## Table of volume per atom and density of states near the Fermi level for crystals of space group P3m1

The table lists 20 crystals of space group P3m1 with their volume per atom and density of states near the Fermi level. All values were calculated with PBEsol in GPAW 26.7.0.

```
crystal       volume per atom (Å³)  DOS within 0.2 eV of the Fermi level (states/eV per atom)
AlCo                         12.56                                                        0.9
Li2Ga2InAs                   19.20                                                        0.3
TiTaSnC                      17.93                                                        0.8
TaGaGeC                      16.08                                                        0.4
SiPbSb2                      31.76                                                        0.2
Zr3Al2MoN2                   15.21                                                        0.4
In3CoAu2                     19.31                                                        0.7
Al2Cu2Ag2Au3                 15.32                                                        0.3
InAuPdSb                     20.94                                                        0.4
SrMgCuP2                     20.47                                                        0.5
AlCuAg                       14.61                                                        0.3
ZrHfWC3                      11.60                                                        0.3
In2CoNi2                     15.31                                                        1.2
Pd3Pt2Si3Ge2                 16.65                                                        0.4
TiMoC                        12.30                                                        0.6
Ti2WSiC4                     12.19                                                        0.3
NbW3CN3                      10.28                                                        0.4
Si3Ge4C                      18.92                                                        0.1
SrMgCuBi2                    28.60                                                        0.4
Co2NiSiGe                    12.03                                                        0.8
```

The volume per atom is largest for SiPbSb2 (31.76 Å³) and smallest for NbW3CN3 (10.28 Å³). The density of states near the Fermi level does not follow the volume per atom in any clear way here. Group the crystals that contain tungsten. There are 3 of them, with a mean volume per atom of 11.36 Å³. The others average 18.07 Å³.